For this entry we calculated the density of states near the Fermi level and distance to the site's neighbours of 9 point defects in crystals that contain tin, using PBEsol as implemented in the unnamed code.

```
crystal      crystal structure                      defect  DOS within 0.4 eV of the Fermi level (states/eV per atom)  mean distance to neighbours (Å)
PtSn2                 fluorite  Ni-doped, cell of 24 atoms                                                       0.37                           2.7190
TaSi2SnC2                 Imm2                       25% N                                                       0.21                           1.8919
Au5Sn                      R32  Nb-doped, cell of 24 atoms                                                       0.38                           2.9120
MnCo2Sn                Heusler  Ni-doped, cell of 32 atoms                                                       0.45                           2.5759
GeSn4                     C2/m  Al-doped, cell of 30 atoms                                                       0.14                           2.6577
AuSnSb                   P2_13  Ge-doped, cell of 24 atoms                                                       0.41                           2.6506
SiSn                       R3m  Bi-doped, cell of 30 atoms                                                       0.20                           2.8392
Sn5Se7                    C2/m                      10% Bi                                                       0.34                           2.8366
Cu2AuPd6Sn3               Pmmm                      25% Ga                                                       0.43                           2.8091
```

Of all the entries, Nb-doped Au5Sn has the largest distance to the site's neighbours, at 2.9120 Å, and TaSi2SnC2 with 25% N has the smallest, at 1.8919 Å. We see no clear connection between the density of states near the Fermi level and the distance to the site's neighbours in these crystals.